For this exercise we took 12 crystals of space group Cm and calculated their mean nearest-neighbour distance and minimum direct gap with rev-vdW-DF2, using VASP 6.6.1. The results are in the table.

<table>
<tr><th>crystal</th><th>mean nearest-neighbour distance (Å)</th><th>minimum direct gap (eV)</th></tr>
<tr><td>Al3B3PN5</td><td>1.61</td><td>1.7</td></tr>
<tr><td>W2SeS3</td><td>2.44</td><td>1.5</td></tr>
<tr><td>Al6Se5S</td><td>2.43</td><td>1.4</td></tr>
<tr><td>W2TeSe2S</td><td>2.51</td><td>1.2</td></tr>
<tr><td>Tl6SbPO6</td><td>2.11</td><td>1.0</td></tr>
<tr><td>In5BiSe9</td><td>2.72</td><td>0.9</td></tr>
<tr><td>HfSn2SeS5</td><td>2.57</td><td>0.8</td></tr>
<tr><td>Ga6Se5S</td><td>2.44</td><td>0.8</td></tr>
<tr><td>Ti2Tl2AsPSe10</td><td>2.45</td><td>0.7</td></tr>
<tr><td>Mo4Te5S3</td><td>2.55</td><td>0.3</td></tr>
<tr><td>Ge2BiSb3Te8</td><td>3.00</td><td>0.3</td></tr>
<tr><td>In6Se5S</td><td>2.64</td><td>0.2</td></tr>
</table>

Of all the crystals, Al3B3PN5 had the largest minimum direct gap (1.7 eV), while In6Se5S had the smallest (0.2 eV). When we sorted the crystals by mean nearest-neighbour distance, the minimum direct gap mostly went the other way: where the mean nearest-neighbour distance was larger, the minimum direct gap was usually smaller. The trend breaks for In5BiSe9 and Ti2Tl2AsPSe10. Although the mean nearest-neighbour distance of In5BiSe9 is larger (2.72 Å, compared with 2.45 Å for Ti2Tl2AsPSe10), the minimum direct gap of In5BiSe9 is larger (0.9 eV, compared with 0.7 eV). A second case that broke the pattern involved W2SeS3 and Tl6SbPO6. For W2SeS3 we obtained a mean nearest-neighbour distance of 2.44 Å and a minimum direct gap of 1.5 eV, and for Tl6SbPO6 a mean nearest-neighbour distance of 2.11 Å and a minimum direct gap of 1.0 eV. So W2SeS3 had the larger mean nearest-neighbour distance, but its minimum direct gap was larger. We compared Al6Se5S and Ti2Tl2AsPSe10, which had nearly the same mean nearest-neighbour distance: 2.43 Å and 2.45 Å. Their minimum direct gap came out clearly different, at 1.4 eV and 0.7 eV.